**Crystals of three elements: minimum optical phonon frequency and band gap**

Here we collect 15 crystals of three elements. For each one the table gives the minimum optical phonon frequency and band gap, calculated with optB86b-vdW using VASP.

| crystal | structure | min. optical phonon at Γ (cm⁻¹) | band gap (eV) |
|---|---|---|---|
| Al2PN | P3m1 | 146 | 0.00 |
| ScInN2 | R-3m | 134 | 1.87 |
| LiCd2Pt | Heusler | 124 | 0.00 |
| Li2ZnIr | F-43m | 161 | 0.00 |
| Ru3GaC | Pm-3m | −73 | 0.00 |
| Sc2AlN3 | P-3m1 | 185 | 0.38 |
| Sc2AlN3 | I4/mmm | 117 | 0.26 |
| BaSrTe2 | R-3m | 81 | 1.58 |
| Re3SnC | Pm-3m | −125 | 0.00 |
| TaVN2 | P-6m2 | 176 | 0.00 |
| AlAuTe2 | I-42d | 14 | 0.21 |
| Al4PN3 | P-43m | 240 | 0.00 |
| Ca2SiO4 | I4/mmm | 198 | 4.35 |
| AlAgTe2 | I-42d | 26 | 1.08 |
| LiIn2Pt | Heusler | 107 | 0.00 |

Sorting by band gap does not bring any clear order into minimum optical phonon frequency for this set. The highest minimum optical phonon frequency in the table belongs to Al4PN3 (240 cm⁻¹). The lowest minimum optical phonon frequency belongs to Re3SnC (−125 cm⁻¹). In the table below, a negative phonon frequency stands for an imaginary one. An imaginary frequency means the structure is not stable in this form.